## Effective hole mass and minimum direct gap of crystals of space group I4mm

Effective hole mass and minimum direct gap of 9 crystals of space group I4mm, from r2SCAN calculations in VASP. Prior structure relaxation: PBE. The mean atomic mass is not a calculated result. It follows from the formula.

| crystal | mean atomic mass (u) | hole mass (mₑ) | minimum direct gap (eV) |
|---|---|---|---|
| Sn2Pb3Te3Se2 | 140 | 0.1 | 0.362 |
| SrLuGaO4 | 57 | 1.5 | 4.451 |
| YBiTeO2 | 91 | 0.4 | 1.756 |
| Sr2CaHf2O7 | 57 | 1.4 | 4.445 |
| AlBiTeO2 | 79 | 0.3 | 1.902 |
| LaYCdO4 | 58 | 1.2 | 2.494 |
| TiSnPb2O6 | 68 | 0.7 | 2.566 |
| Sr2CaZr2O7 | 42 | 1.4 | 3.938 |
| Sr2CaTi2O7 | 35 | 1.4 | 2.612 |

Crystals with a larger effective hole mass mostly have a larger minimum direct gap. YBiTeO2 and AlBiTeO2 go against this. YBiTeO2 has the larger effective hole mass (0.4 mₑ against 0.3 mₑ) but a smaller minimum direct gap (1.756 eV against 1.902 eV). SrLuGaO4 tops the table in effective hole mass with 1.5 mₑ, and Sn2Pb3Te3Se2 comes last with 0.1 mₑ.